The table gives calculated values of the surface energy, mean nearest-neighbour distance and work function for 17 films that contain yttrium. The calculations were done in VASP with PBE.

```
crystal         crystal structure    film  surface energy (J/m²)  mean nearest-neighbour distance (Å)  work function (eV)
YB6(111)                    Pm-3m   7.1 Å                   1.36                                 1.80                4.71
YNi2B2C(100)               I4/mmm   3.5 Å                   2.06                                 1.81                4.29
NaYZnN2(100)                 I4mm   7.1 Å                   1.02                                 2.01                2.94
YSc2In2N5(100)               C2/m   9.5 Å                   2.00                                 2.20                5.02
YScIn2N4(010)                C2/m   5.0 Å                   2.00                                 2.23                3.80
YSc5N6(100)                  C2/m  20.6 Å                   1.32                                 2.24                3.79
YIn2N3(001)                  Immm  14.9 Å                   1.90                                 2.31                4.80
YFeAsS(100)                P4/nmm   6.7 Å                   0.48                                 2.47                4.65
YNi(001)                     Pnma   5.5 Å                   1.20                                 2.57                2.98
YPd2Sb2(100)               P4/nmm   6.7 Å                   0.70                                 2.72                3.90
YGa2(11-20)                P6/mmm  10.6 Å                   1.21                                 2.72                4.28
LaY3P4(100)                I4/mmm  14.4 Å                   0.65                                 2.83                3.83
YAs(001)                rock salt   5.8 Å                   0.65                                 2.87                3.86
YTlGe(010)                   Cmcm  20.7 Å                   0.85                                 2.98                3.46
LaYSb2(11-20)                R-3m   9.0 Å                   0.94                                 3.07                3.75
YBi(001)                rock salt  15.8 Å                   0.47                                 3.12                3.96
LaY(10-10)                   R-3m   5.3 Å                   0.94                                 3.40                3.11
```

- The mean nearest-neighbour distance ranges from 1.80 Å for YB6(111) up to 3.40 Å for LaY(10-10).
- In most cases, a crystal with a higher surface energy has a smaller mean nearest-neighbour distance.
- LaYSb2(11-20) and YFeAsS(100) go against this tendency. LaYSb2(11-20) has the higher surface energy of the two (0.94 J/m² against 0.48 J/m²), but its mean nearest-neighbour distance (3.07 Å) is larger than that of YFeAsS(100) (2.47 Å).